### Calculated ionisation energy, band gap and electron affinity for films that contain oxygen

This memo covers 9 films that contain oxygen. For each one the table gives the ionisation energy, band gap and electron affinity, calculated with r2SCAN+rVV10 in VASP. Before these calculations, all structures had been relaxed with PBE.

| crystal | crystal structure | film | ionisation energy (eV) | band gap (eV) | electron affinity (eV) |
|---|---|---|---|---|---|
| Ba2PdO3(010) | Immm | 8.3 Å | 3.222 | 0.490 | 2.7 |
| SnO2(001) | rutile | 8.1 Å | 6.755 | 0.858 | 5.9 |
| GeSnO4(010) | Cmmm | 10.0 Å | 7.531 | 1.196 | 6.3 |
| MgTi2O5(001) | Cmcm | 15.2 Å | 6.435 | 2.611 | 3.8 |
| ZrTiO4(001) | P2_1 | 15.4 Å | 4.415 | 2.983 | 1.4 |
| AlNO4(100) | I-4 | 4.6 Å | 7.997 | 3.384 | 4.6 |
| SiO2(0001) | P3_221 | 5.5 Å | 8.682 | 3.898 | 4.8 |
| Sr2ZrHfO6(001) | P2_1/c | 8.8 Å | 6.032 | 4.026 | 2.0 |
| Al2O3(100) | C2/m | 17.4 Å | 7.206 | 4.911 | 2.3 |

Of all entries, GeSnO4(010) shows the largest electron affinity (6.3 eV), while ZrTiO4(001) shows the smallest electron affinity (1.4 eV). The data show a positive link between ionisation energy and electron affinity, although some crystals may not follow it. I find that AlNO4(100) and SnO2(001) break the tendency. AlNO4(100) has the higher ionisation energy (7.997 eV to 6.755 eV), while its electron affinity, 4.6 eV, is smaller than that of SnO2(001), 5.9 eV.